# Computed defect formation energy, outward shift of the neighbours and maximum shift of a host atom: point defects in crystals that contain zinc

Below are defect formation energy, outward shift of the neighbours and maximum shift of a host atom of 10 point defects in crystals that contain zinc, all computed with PET-OMat-S using UPET.

```
crystal	crystal structure	defect	defect formation energy (eV)	mean outward shift of neighbours (Å)	max. shift of a host atom (Å)
ZnCdSeS	P3m1	Cd-on-Zn antisite (next to 1 S and 3 Se), cell of 32 atoms	0.3	0.14	0.14
Zn3TeSeS	P3m1	Te-on-Se antisite, cell of 24 atoms	0.6	0.12	0.20
Zn5Se2S3	R3m	Se-on-S antisite (site 2 of 3), cell of 30 atoms	0.2	0.08	0.09
ZnPd2	Pnma	Pd-on-Zn antisite, cell of 24 atoms	0.1	0.04	0.10
MgZn5Se6	Pmm2	Zn vacancy (site 1 of 3), cell of 23 atoms	3.4	-0.04	0.18
ScZn	CsCl type	Zn-on-Sc antisite, cell of 32 atoms	1.4	-0.05	0.06
Zn3Se2S	P6_3mc	S-on-Se antisite (site 1 of 2), cell of 36 atoms	-0.2	-0.09	0.09
Zn2TeSe	P-4m2	Te vacancy, cell of 31 atoms	2.7	-0.12	0.86
ZnCd3S4	P-42m	Cd vacancy (site 2 of 2), −0.5% biaxial strain in the (001) plane, cell of 31 atoms	3.8	-0.13	0.18
Mg2Zn4Te3S3	P3m1	S-on-Te antisite (site 2 of 3), cell of 36 atoms	-0.8	-0.23	0.31
```

The defect formation energy spans from -0.8 eV for the S-on-Te antisite in Mg2Zn4Te3S3 to 3.8 eV for the Cd vacancy in ZnCd3S4. Across these crystals, the maximum shift of a host atom says little about the defect formation energy.

Neutral defects only. Atoms are exchanged with the pure elements.